Listed in this table are 13 crystals that contain sulfur, together with their density of states near the Fermi level and net spin moment per atom. All values were calculated with LDA using VASP. The crystal structures had previously been relaxed with rVV10, and these calculations were made on the relaxed structures.

| crystal | structure | DOS within 0.2 eV of the Fermi level (states/eV per atom) | net moment per atom (μB) |
|---|---|---|---|
| VFeSe2S2 | P-6m2 | 0.776 | 0.285 |
| PtMoSeS3 | Pm | 0.352 | 0.000 |
| CrPtS4 | P2/m | 0.475 | 0.390 |
| VPtSe2S2 | C2/m | 0.464 | 0.185 |
| ZrMoS4 | P2/m | 0.700 | 0.000 |
| FeSbSe2S2 | P-6m2 | 0.605 | 0.300 |
| VS2 | CdI2 type | 0.815 | 0.000 |
| NbFeSe2S2 | P-6m2 | 0.744 | 0.241 |
| TiGaS2Br2 | Pmm2 | 0.661 | 0.109 |
| Pt2MoS6 | C2/m | 0.526 | 0.155 |
| CrS2 | CdI2 type | 0.758 | 0.684 |
| TaFeSe2S2 | P-6m2 | 0.698 | 0.243 |
| ReSnSe2S2 | Cm | 0.678 | 0.121 |

Comparison of the net spin moment per atom with the density of states near the Fermi level reveals no consistent tendency in either direction. Taking separately the 3 crystals that contain molybdenum, one obtains a mean net spin moment per atom of 0.052 μB. The remaining crystals give 0.256 μB. These calculations leave open whether every crystal listed can be synthesised. Several of them exist only on paper.